# Crystals that contain lead, formation energy and mean nearest-neighbour distance

Below are formation energy and mean nearest-neighbour distance of 17 crystals that contain lead, calculated with PET-OMat-S using UPET.

```
crystal             formation energy (eV/atom)  mean nearest-neighbour distance (Å)
CdPb2Te3 (P-3m1)                       −0.3656                               3.1795
Pb4Te2SeS (P4/mmm)                     −0.4329                               3.1785
Pb4TeSe2S (Pmmm)                       −0.5073                               3.0748
HgPb2Te3 (Imm2)                        −0.2604                               3.0434
Sn2Pb2TeS3 (Pmmm)                      −0.3998                               2.9914
Sn2Pb3Se3S2 (Cm)                       −0.5037                               2.8931
YPt2Pb2 (I4/mmm)                       −0.2205                               2.8829
HgPb2S3 (Immm)                         −0.3348                               2.8453
Pb2Se3S (R-3m)                         −0.0160                               2.8023
Ga2PbTe4 (Cccm)                        −0.3405                               2.7766
Mg3SnPb2Se3S3 (Cm)                     −0.8705                               2.7693
Ge2SnPb (R3m)                           0.1522                               2.7191
Cd5PbS6 (C2/m)                         −0.5102                               2.7051
HfAg2PbS4 (C2/m)                       −0.6944                               2.6510
CdPbS2 (R3m)                           −0.4848                               2.6450
Fe3Ge2Pb (P6/mmm)                       0.0437                               2.5173
GePb3C2 (Pm)                            1.1474                               2.3979
```

The formation energy ranges from −0.8705 eV/atom for Mg3SnPb2Se3S3 to 1.1474 eV/atom for GePb3C2. In this set, the formation energy shows no clear trend with the mean nearest-neighbour distance.